# Crystals of two elements compared by bulk modulus, estimated Vickers hardness and elastic constant C11

The following table gives calculated bulk modulus, estimated Vickers hardness and elastic constant C11 for 7 crystals of two elements. The calculations used LDA and were carried out in CP2K.

<table>
<tr><th>crystal</th><th>structure</th><th>bulk modulus (GPa)</th><th>estimated Vickers hardness (GPa)</th><th>C11 (GPa)</th></tr>
<tr><td>Ge5C3</td><td>P-43m</td><td>146.4</td><td>17</td><td>262.0</td></tr>
<tr><td>SnC</td><td>wurtzite</td><td>145.8</td><td>16</td><td>304.8</td></tr>
<tr><td>Si7C</td><td>P-43m</td><td>114.4</td><td>12</td><td>193.4</td></tr>
<tr><td>Si3Ge</td><td>P3m1</td><td>91.4</td><td>10</td><td>186.6</td></tr>
<tr><td>GaP</td><td>zinc blende</td><td>89.9</td><td>9</td><td>142.8</td></tr>
<tr><td>SiGe</td><td>R-3m</td><td>85.4</td><td>9</td><td>175.6</td></tr>
<tr><td>SiSn</td><td>P-6m2</td><td>65.9</td><td>6</td><td>131.5</td></tr>
</table>

Sorting by elastic constant C11 and by estimated Vickers hardness gives broadly similar orders, since crystals with a higher elastic constant C11 tend to have a higher estimated Vickers hardness. When SnC and Ge5C3 are compared, the tendency is reversed: SnC has the higher elastic constant C11, 304.8 GPa against 262.0 GPa, yet its estimated Vickers hardness is lower, 16 GPa against 17 GPa. Splitting the table by whether the crystals contain carbon gives a mean elastic constant C11 of 253.4 GPa for those 3 crystals and 159.1 GPa for the rest. Of the crystals listed, SnC has the highest elastic constant C11 (304.8 GPa) and SiSn has the lowest elastic constant C11 (131.5 GPa).